Calculated effective electron mass, density, band gap and volume per atom across crystals that contain tin

Listed below are 6 crystals that contain tin with their effective electron mass, density, band gap and volume per atom, all calculated with PBE in VASP 6.6.1.

```
crystal              electron mass (mₑ)  density (g/cm³)  band gap (eV)  volume per atom (Å³)
BaHf2SnO6 (Pmm2)                    1.0            8.039            3.2                  14.6
Ge2SnS3 (Cm)                        0.6            4.227            0.9                  23.6
La3Sn2N3O4 (Immm)                   0.5            7.059            1.1                  14.9
HfSnPb2O6 (R3m)                     0.4            9.276            3.0                  14.5
MgSnO3 (Pnma)                       0.3            5.568            2.0                  11.4
Mg2Zn2SiSnO8 (Imm2)                 0.3            4.938            1.8                  10.9
```

Sorting by volume per atom shows a tendency: the larger the volume per atom, the larger the effective electron mass, with some departures. Consider Ge2SnS3 and BaHf2SnO6. Although the volume per atom of Ge2SnS3 is larger (23.6 Å³ against 14.6 Å³), its effective electron mass is smaller: 0.6 mₑ against 1.0 mₑ. Close in volume per atom, at 14.6 Å³ and 14.5 Å³, the crystals BaHf2SnO6 and HfSnPb2O6 still differ markedly in effective electron mass, with 1.0 mₑ and 0.4 mₑ.